Each row below is one of 13 crystals that contain chlorine, with its density and mean nearest-neighbour distance as calculated by SevenNet 0.13.0 using SevenNet-l3i5.

\begin{tabular}{lrr}
\hline
crystal & density (g/cm³) & mean nearest-neighbour distance (Å) \\
\hline
PbClF (P4/nmm) & 6.86 & 2.75 \\
Sb4PClO4 (C2/m) & 5.75 & 2.28 \\
ZrVN2Cl (I-4m2) & 4.49 & 2.05 \\
KTlCl2 (P4/mmm) & 3.84 & 3.22 \\
CsCl (CsCl type) & 3.73 & 3.65 \\
Cu2H3ClO3 (R-3m) & 3.64 & 1.34 \\
K2ReCl2F4 (P4/mmm) & 3.53 & 2.45 \\
Ca2FeClO3 (P4/nmm) & 3.46 & 2.20 \\
AlCdS2Cl (P2/m) & 3.33 & 2.47 \\
Cs2SiCl3F3 (Fmm2) & 3.08 & 2.29 \\
CaBrCl (Cmmm) & 2.70 & 2.82 \\
K2NaCl3 (P-3m1) & 1.98 & 3.04 \\
Li2HCl (R-3m) & 1.57 & 2.34 \\
\hline
\end{tabular}

The mean nearest-neighbour distance spans from 1.34 Å for Cu2H3ClO3 up to 3.65 Å for CsCl. In this table, density and mean nearest-neighbour distance do not appear to be related in any clear way.